# Computed ionisation energy, surface energy and band gap for films that contain silicon

Here we have 10 films that contain silicon, and for each one the table lists the ionisation energy, surface energy and band gap, all calculated with PBEsol in GPAW 26.7.0.

| crystal | crystal structure | film | ionisation energy (eV) | surface energy (J/m²) | band gap (eV) |
|---|---|---|---|---|---|
| Si3PbC4(11-20) | P3m1 | 8.1 Å | 4.24 | 1.292 | 0.15 |
| ZrSiC2(11-20) | P6_3mc | 8.4 Å | 3.38 | 1.440 | 0.28 |
| SiGeP2(010) | Cm | 6.9 Å | 5.00 | 0.707 | 0.30 |
| BaAlSiH(11-20) | P3m1 | 8.6 Å | 3.75 | 0.926 | 0.50 |
| CsRbSiI5Br(010) | Imm2 | 7.9 Å | 5.64 | 0.083 | 0.67 |
| Si3Ge2C(100) | Imm2 | 3.6 Å | 5.04 | 0.932 | 0.79 |
| NbSi2BiO8(100) | I-4m2 | 10.2 Å | 6.48 | 0.466 | 1.74 |
| ZnSiN2(010) | Pna2_1 | 12.5 Å | 6.09 | 2.183 | 2.57 |
| ZrSiO4(100) | I-4m2 | 3.7 Å | 7.37 | 0.746 | 3.77 |
| SiO2(100) | P2_1 | 4.4 Å | 8.35 | 0.536 | 5.52 |

If we look down the ionisation energy column, SiO2(100) has the highest ionisation energy, 8.35 eV, while ZrSiC2(11-20) has the lowest ionisation energy, 3.38 eV. There's a trend here: go to a larger band gap and the ionisation energy tends to be higher too. Take ZrSiC2(11-20) and Si3PbC4(11-20), though. The band gap of ZrSiC2(11-20) is larger, 0.28 eV to 0.15 eV, but its ionisation energy, at 3.38 eV, is lower than the 4.24 eV of Si3PbC4(11-20). Here's one grouping: 3 crystals that contain oxygen, with a mean ionisation energy of 7.40 eV, and the others, with a mean of 4.73 eV.